Films with (110) faces, calculated density of states near the Fermi level and work function

The density of states near the Fermi level and work function shown here for 9 films with (110) faces are calculated values. Quantum ESPRESSO 7.5 was used, with PBE as the method. All structures had been relaxed beforehand, with PBEsol.

```
crystal,crystal structure,film,DOS within 0.2 eV of the Fermi level (states/eV per atom),work function (eV)
TiW4(110),C2/m,8.4 Å,0.835,4.370
Ni2AuBi(110),Heusler,8.9 Å,0.790,4.411
LiPb(110),–,"10 Å, Pb at the surface",0.469,4.032
TiN(110),rock salt,10.4 Å,0.458,3.149
LiInAgPd(110),F-43m,9.0 Å,0.453,4.192
HfTiN2(110),P4/mmm,6.6 Å,0.427,2.406
Zr3Si2Ge(110),–,"10 Å, Ge at the surface",0.389,4.315
AlPd(110),CsCl type,10.8 Å,0.341,4.732
Ti2CN(110),P4/mmm,8.5 Å,0.262,3.463
```

The density of states near the Fermi level of TiW4(110), 0.835 states/eV per atom, is the highest value in the table. At the other end, 0.262 states/eV per atom is obtained for Ti2CN(110). The work function cannot be told from the density of states near the Fermi level here, since no clear relation between the two is found. For TiN(110) and LiInAgPd(110), almost equal values of density of states near the Fermi level are found, 0.458 states/eV per atom and 0.453 states/eV per atom, while the work function differs clearly: 3.149 eV against 4.192 eV.